### Band gaps for crystals of four elements

Calculated band gaps of 6 crystals of four elements are given below. Method: PW91. Program: FLEUR MaX-R8.1. Structures: relaxed with PBEsol prior to these calculations. Mean atomic mass: from the formula, not from the calculations.

```
crystal	structure	band gap (eV)	mean atomic mass (u)
Sr2ZrSnO6	I4/m	4.22	48.12
LiTa2AgO6	R32	2.02	57.27
MgZnSi2As4	I-4	1.11	55.69
AlGaSbAs	R3m	0.42	73.35
ZnCo3NiCu3	P-6m2	0.00	61.44
Zn3GaNi3Bi	Amm2	0.00	81.37
```

The 3 crystals that contain zinc have a mean band gap of 0.37 eV, the others one of 2.22 eV. Crystals with a higher mean atomic mass mostly have a smaller band gap. Against the tendency: mean atomic mass 57.27 u for LiTa2AgO6 and 55.69 u for MgZnSi2As4, band gap 2.02 eV and 1.11 eV. The band gap of LiTa2AgO6 is thus larger despite its higher mean atomic mass. Band gaps from PW91 are usually underestimated relative to measurement.